Calculations with PBEsol in GPAW gave the lattice parameter a, density of states near the Fermi level and formation energy of the 17 crystals of space group Pm-3 listed here.

| crystal | a (Å) | DOS within 0.2 eV of the Fermi level (states/eV per atom) | formation energy (eV/atom) |
|---|---|---|---|
| V6NiSi | 4.6442 | 1.7 | -0.3095 |
| V6SiGe | 4.6897 | 1.4 | -0.4465 |
| Ti6ZnNi | 4.9281 | 1.3 | -0.1703 |
| AlGaW6 | 4.9552 | 0.4 | -0.0212 |
| AgPtMo6 | 4.9680 | 0.8 | 0.1026 |
| Al7Mo | 5.0188 | 0.3 | -0.1510 |
| Nb6AlGa | 5.1283 | 1.4 | -0.2004 |
| Ta6GeSn | 5.1954 | 1.1 | -0.1254 |
| Nb6AlSn | 5.1976 | 1.4 | -0.2042 |
| Nb6InCd | 5.2402 | 1.5 | 0.0678 |
| Nb6InSn | 5.2529 | 1.5 | -0.1247 |
| Nb6InTl | 5.2628 | 1.5 | 0.0471 |
| Zr6ZnCo | 5.3543 | 1.4 | -0.0562 |
| Zr6ZnNi | 5.3644 | 1.3 | -0.1110 |
| Zr6ZnCu | 5.3880 | 1.1 | -0.0854 |
| Zr6ZnPt | 5.3981 | 1.3 | -0.3596 |
| Zr6ZnPd | 5.4096 | 1.3 | -0.2381 |

In these results, density of states near the Fermi level and formation energy did not appear to be related in any clear way. Of the entries, 3 contain indium. Their mean formation energy was -0.0033 eV/atom, compared with -0.1697 eV/atom for the others. At 0.1026 eV/atom, AgPtMo6 showed the highest formation energy of the table. V6SiGe showed the lowest formation energy, at -0.4465 eV/atom.